Here are 10 crystals that contain tungsten. Their elastic constant C13 and minimum optical phonon frequency were calculated with PET-OMat-S in UPET 0.3.1.

```
crystal  structure  C13 (GPa)  min. optical phonon at Γ (cm⁻¹)
WMoN2       P4/mmm        256                             −400
TaCu6W      P4/mmm        130                              −63
Ta4W3          R3m        162                               13
RuWN2     P6_3/mmc        162                               33
TiAlWC      P6_3mc        100                               65
WSnC2         P3m1         69                               74
WMoN2        P-6m2        263                               89
W2SiC         R-3m        222                               89
Ta2W4Mo       R-3m        197                              128
ZrWC          P3m1        125                              142
```

WMoN2 (P-6m2) has the highest elastic constant C13 (263 GPa), WSnC2 the lowest (69 GPa). The elastic constant C13 says little about the minimum optical phonon frequency here. Split the table: the 3 crystals that contain molybdenum average 239 GPa in elastic constant C13, the others 139 GPa. Where the table lists a negative frequency, read it as imaginary. The structure is then not stable in this form.